In this exercise we work with 13 films that contain vanadium, whose minimum direct gap and electron affinity were computed at the r2SCAN level in VASP.

```
crystal        crystal structure    film  minimum direct gap (eV)  electron affinity (eV)
VGe2Sb(11-20)                R3m   3.6 Å                      0.5                     4.5
Li2VO2F(110)                C2/m   7.9 Å                      0.6                     2.6
V2O5(010)                   Pmmn  11.6 Å                      1.9                     5.5
TaVO5(010)                P2_1/m   7.5 Å                      2.1                     5.0
NbVO5(010)                    Cm   5.5 Å                      2.3                     4.7
V2Zn2O7(110)                C2/m   5.0 Å                      2.9                     5.2
BiVO4(110)              I4_1/amd  10.3 Å                      2.9                     5.1
LuVO4(001)                I4_1/a   8.2 Å                      2.9                     4.8
MgV2O6(010)                 C2/m   5.2 Å                      2.9                     5.1
V2CdO6(010)                 C2/m   5.4 Å                      3.0                     4.9
YVO4(001)                 I4_1/a  11.1 Å                      3.1                     4.5
LaVO4(110)              I4_1/amd  10.5 Å                      3.3                     4.2
NbVBi2O8(100)              I-4m2   3.7 Å                      3.7                     3.9
```

At the top of the range stands NbVBi2O8(100), with a minimum direct gap of 3.7 eV. At the bottom stands VGe2Sb(11-20), with 0.5 eV. If the crystals are sorted by minimum direct gap, the electron affinity column does not follow in any clear way.